## Net spin moment per atom, density of states near the Fermi level and work function of films that contain palladium

The table lists 6 films that contain palladium with their net spin moment per atom, density of states near the Fermi level and work function. We calculate all values with PBE in VASP.

```
crystal        crystal structure                    film  net moment per atom (μB)  DOS within 0.2 eV of the Fermi level (states/eV per atom)  work function (eV)
FeCoPd2(110)                Pmmm                   8.7 Å                     1.404                                                      0.957                 4.8
NiPd5(10-10)               P-3m1                   7.2 Å                     0.399                                                      1.857                 5.0
MnCoPd2(110)                Pmmm                   4.4 Å                     1.678                                                      1.031                 4.7
NiPdPt2(100)                   –  9 Å, Ni at the surface                     0.507                                                      1.833                 5.4
MnCo2Pd(110)                P4mm                   7.8 Å                     1.935                                                      0.906                 4.5
NiPd2Pt2(100)                  –  8 Å, Ni at the surface                     0.412                                                      1.742                 5.1
```

The density of states near the Fermi level and the net spin moment per atom tend to move in opposite directions. A higher density of states near the Fermi level usually goes with a smaller net spin moment per atom. An exception is MnCoPd2(110) against FeCoPd2(110). Its density of states near the Fermi level is higher (1.031 states/eV per atom against 0.957 states/eV per atom), yet its net spin moment per atom is larger (1.678 μB against 1.404 μB). The mean density of states near the Fermi level is 1.811 states/eV per atom for the 3 crystals that contain nickel and 0.965 states/eV per atom for all others. At the top of the density of states near the Fermi level scale stands NiPd5(10-10), with 1.857 states/eV per atom. At the bottom stands MnCo2Pd(110), with 0.906 states/eV per atom.